Computed maximum gap near the Fermi level and maximum atomic spin moment for point defects in crystals that contain oxygen

The table lists the maximum gap near the Fermi level and maximum atomic spin moment of 20 point defects in crystals that contain oxygen. All values were calculated with HSE03 in the unnamed code. The structures used here come from an earlier relaxation with PBEsol.

```
crystal,crystal structure,defect,max. gap near the Fermi level (eV),max. spin moment of an atom (μB)
MgMn4O6,P-1,"F interstitial, cell of 34 atoms",1.82,3.97
ZrHfTi2O8,Pm,"La-doped, cell of 48 atoms",2.69,0.66
ScZnAlO4,R3m,"Cu-doped, −3% biaxial strain in the (0001) plane, cell of 28 atoms",2.96,0.63
Sc2GaInO6,R3,"Sc vacancy (site 1 of 2), cell of 39 atoms",3.76,0.62
TiSiO4,P2_1,4.17% N,2.50,0.54
Cu2PdO4,I4_1/a,"Pd vacancy, cell of 27 atoms",0.25,0.53
ScAl3O6,R3,"Al vacancy (site 1 of 3), cell of 39 atoms",5.16,0.52
Hf3N2O3,Cmcm,"Nb-doped, cell of 32 atoms",2.43,0.46
BaSrTi2O6,R3m,"Ti vacancy (site 1 of 2), cell of 39 atoms",1.90,0.44
HfTi3O8,Cm,"O vacancy (site 1 of 8), cell of 35 atoms",3.12,0.38
WMoO6,P4/nmm,"N-doped, cell of 32 atoms",0.92,0.37
Hf2TiO6,C222,25% Ag,2.50,0.31
ScInCu2O4,P-3m1,"In vacancy, −1% biaxial strain in the (0001) plane, cell of 31 atoms",1.73,0.30
Sr2TiGeO6,Fm-3m,"P-doped, cell of 40 atoms",2.03,0.29
AlGa2InO6,Cm,"Cd-doped, cell of 30 atoms",3.00,0.26
MgAlInO4,R3m,"Hg-doped, cell of 28 atoms",1.49,0.24
LiAlO2,P4_12_12,"Li vacancy, cell of 31 atoms",5.77,0.23
SiGe3O8,C2,"Al-doped, cell of 48 atoms",4.59,0.22
Al4SnO8,C2/m,8.33% Pb,2.39,0.16
SrTiO3,Amm2,"Bi-doped, cell of 30 atoms",1.31,0.15
```

The largest maximum gap near the Fermi level in the table belongs to the Li vacancy in LiAlO2, at 5.77 eV. The smallest belongs to the Pd vacancy in Cu2PdO4, at 0.25 eV. Compare the maximum gap near the Fermi level with the maximum atomic spin moment. No clear pattern appears. Averaged over the 6 crystals that contain aluminium, the maximum gap near the Fermi level is 3.46 eV. Averaged over the others, it is 2.25 eV.